Here I collect 6 germanium-doped crystals and give their gap between filled and empty levels and change in volume per atom, each calculated with GFN1-xTB using tblite.

| crystal | crystal structure | defect | gap between filled and empty levels (eV) | change in volume (%) |
|---|---|---|---|---|
| BP | Imm2 | Ge-doped, −1.2% biaxial strain in the (110) plane, cell of 32 atoms | 0.00 | 0.73 |
| SiC7 | P-42m | Ge-doped, −1% biaxial strain in the (001) plane, cell of 32 atoms | 4.54 | 0.34 |
| BN | wurtzite | Ge-doped, cell of 36 atoms | 0.00 | 6.17 |
| Si | R-3m | Ge-doped, +1% biaxial strain in the (111) plane, cell of 32 atoms | 0.30 | 0.20 |
| B3AsP2 | Pmm2 | Ge-doped, cell of 24 atoms | 0.00 | 5.54 |
| Si3SnC4 | R3m | Ge-doped, cell of 32 atoms | 1.69 | -0.52 |

Averaged over the 3 crystals that contain boron, the gap between filled and empty levels is 0.00 eV, compared with 2.18 eV for the remaining crystals. As a tendency, the change in volume per atom falls as the gap between filled and empty levels rises in this table. The tendency does not hold for Ge-doped SiC7 and Ge-doped Si. The gap between filled and empty levels of Ge-doped SiC7 is 4.54 eV and that of Ge-doped Si is 0.30 eV, but the change in volume per atom of Ge-doped SiC7, 0.34 %, is larger than the 0.20 % of Ge-doped Si.